Comparing density of states near the Fermi level and work function across sheets that contain tungsten

Here we look at 7 sheets that contain tungsten. For each one the table gives density of states near the Fermi level and work function, calculated with PBE using CP2K. The atomic positions and cell shapes had already been relaxed with PBE+D3(BJ). The present calculations start from those structures.

```
crystal            form  DOS within 0.2 eV of the Fermi level (states/eV per atom)  work function (eV)
W3MoTe7Se      2 layers                                                      0.239                 4.3
ReWSe4     single layer                                                      0.243                 4.7
NbWSe4     single layer                                                      0.583                 5.3
WMoTe4         2 layers                                                      0.220                 4.3
NbWTe4     single layer                                                      0.255                 4.6
TaWSe4         2 layers                                                      0.545                 5.3
TaWS4      single layer                                                      0.419                 5.8
```

For most crystals here, the work function and the density of states near the Fermi level change in the same direction. A larger work function usually comes with a higher density of states near the Fermi level. TaWS4 and NbWSe4 go against this tendency. TaWS4 has the larger work function of the two (5.8 eV and 5.3 eV), but its density of states near the Fermi level of 0.419 states/eV per atom is lower than that of NbWSe4, which is 0.583 states/eV per atom. For the density of states near the Fermi level, a mean of 0.238 states/eV per atom holds for the 3 crystals that contain tellurium, and a mean of 0.448 states/eV per atom for the others. NbWSe4 has the highest density of states near the Fermi level in the table, 0.583 states/eV per atom. At the other end, WMoTe4 has the lowest density of states near the Fermi level, 0.220 states/eV per atom.